### Calculated formation energy, volume per atom and minimum direct gap across crystals of three elements

We run VASP with r2SCAN on 16 crystals of three elements and report their calculated formation energy, volume per atom and minimum direct gap in the table. The column for mean atomic mass follows directly from each formula and involves no calculation of the crystal.

| crystal | structure | formation energy (eV/atom) | mean atomic mass (u) | volume per atom (Å³) | minimum direct gap (eV) |
|---|---|---|---|---|---|
| CaCO3 | P321 | −2.45 | 20.0 | 12.4 | 5.923 |
| GaAl3N4 | Cc | −1.44 | 25.8 | 10.6 | 3.865 |
| LiBrO3 | R3m | −0.62 | 27.0 | 16.1 | 4.184 |
| Sc3AlN4 | P2_1/m | −1.96 | 27.2 | 10.7 | 0.659 |
| TiGeO4 | I-4m2 | −2.56 | 30.7 | 11.0 | 3.073 |
| MgGeN2 | I-42d | −0.76 | 31.2 | 11.7 | 3.163 |
| Rb3NaH4 | Pmmm | −0.21 | 35.4 | 23.8 | 2.828 |
| YScO3 | R-3 | −3.86 | 36.4 | 13.1 | 5.123 |
| Al3In2N5 | R3m | −0.92 | 38.1 | 12.4 | 0.959 |
| Al6As5P | Pm | −0.65 | 47.3 | 22.4 | 1.775 |
| K4HgP2 | R-3m | −0.49 | 59.8 | 35.8 | 1.369 |
| La3YO6 | Cm | −3.77 | 60.2 | 15.7 | 4.375 |
| Zn2SeS | P-4m2 | −0.90 | 60.4 | 21.1 | 2.175 |
| KCdP | P4/nmm | −0.47 | 60.8 | 25.8 | 1.052 |
| CsCaBr3 | P6_3/mmc | −2.34 | 82.5 | 38.0 | 4.814 |
| HfTeS | R3m | −1.22 | 112.7 | 27.4 | 1.043 |

Where the mean atomic mass is higher, the volume per atom is usually larger too. La3YO6 and Rb3NaH4 run against this tendency: La3YO6 has the higher mean atomic mass of the two (60.2 u against 35.4 u), yet its volume per atom, 15.7 Å³, is smaller than that of Rb3NaH4, 23.8 Å³. The tendency also fails for Al3In2N5 and LiBrO3. Here Al3In2N5 reaches 38.1 u in mean atomic mass against 27.0 u for LiBrO3, so its mean atomic mass is higher, yet its volume per atom is smaller, with 12.4 Å³ against 16.1 Å³. K4HgP2 and La3YO6 have nearly the same mean atomic mass (59.8 u and 60.2 u) but clearly different values of the volume per atom (35.8 Å³ and 15.7 Å³). The mean volume per atom reaches 28.0 Å³ among the 3 crystals that contain phosphorus and 17.2 Å³ among the rest.